Calculated refractive indices at 193 nm for crystals that contain magnesium

For 9 crystals that contain magnesium, the table reports the refractive indices at 193 nm. These are calculated values: VASP was used with TASK throughout. Structural relaxation was done beforehand with HSE06, and the values here were calculated on those structures. Please keep in mind that the mean atomic mass follows from the formula alone and did not come out of the calculations.

| crystal | structure | mean atomic mass (u) | refractive index at 193 nm |
|---|---|---|---|
| MgGeP2 | I-42d | 40 | 2.15 |
| MgSiAs2 | I-42d | 51 | 1.90 |
| Mg5ZnO6 | P-6m2 | 24 | 1.73 |
| Mg4ZnHgAs4 | P3m1 | 66 | 1.77 |
| MgBeGe2P4 | I-4 | 38 | 2.11 |
| MgSiO3 | R-3 | 20 | 1.70 |
| Mg5HgO6 | P-6m2 | 35 | 1.79 |
| Mg3BN3 | P4/mmm | 18 | 2.20 |
| MgSiO3 | Cmcm | 20 | 1.76 |

The refractive index at 193 nm ranges from 1.70 for MgSiO3 (R-3) to 2.20 for Mg3BN3. In this table, the mean atomic mass and the refractive index at 193 nm show no clear relation to each other. The 4 crystals that contain oxygen have a mean refractive index at 193 nm of 1.75, and the others one of 2.03.